## Density, density of states near the Fermi level and mean nearest-neighbour distance for a set of elemental crystals

Each row is one of 9 elemental crystals. The columns give the density, density of states near the Fermi level and mean nearest-neighbour distance. These were calculated in Quantum ESPRESSO with vdW-DF3-opt1.

```
crystal  structure  density (g/cm³)  DOS within 0.2 eV of the Fermi level (states/eV per atom)  mean nearest-neighbour distance (Å)
P             R-3m              3.2                                                        0.1                                2.320
Ru             hcp             12.5                                                        0.8                                2.639
Ir          I4/mmm             21.8                                                        1.2                                2.653
Rh          I4/mmm             12.2                                                        1.5                                2.656
Pt          I4/mmm             21.1                                                        1.1                                2.713
Pt             fcc             21.3                                                        1.8                                2.781
W              fcc             19.0                                                        1.3                                2.835
Bi            R-3m              9.9                                                        0.1                                3.089
Sb             fcc              7.5                                                        0.7                                3.364
```

The largest value of the density is 21.8 g/cm³, for Ir. The smallest is 3.2 g/cm³, for P. Crystals with a higher density of states near the Fermi level mostly have a higher density. The tendency does not hold for Rh and Pt (I4/mmm). The density of states near the Fermi level of Rh is higher (1.5 states/eV per atom, against 1.1 states/eV per atom for Pt (I4/mmm)). Its density is lower (12.2 g/cm³, against 21.1 g/cm³).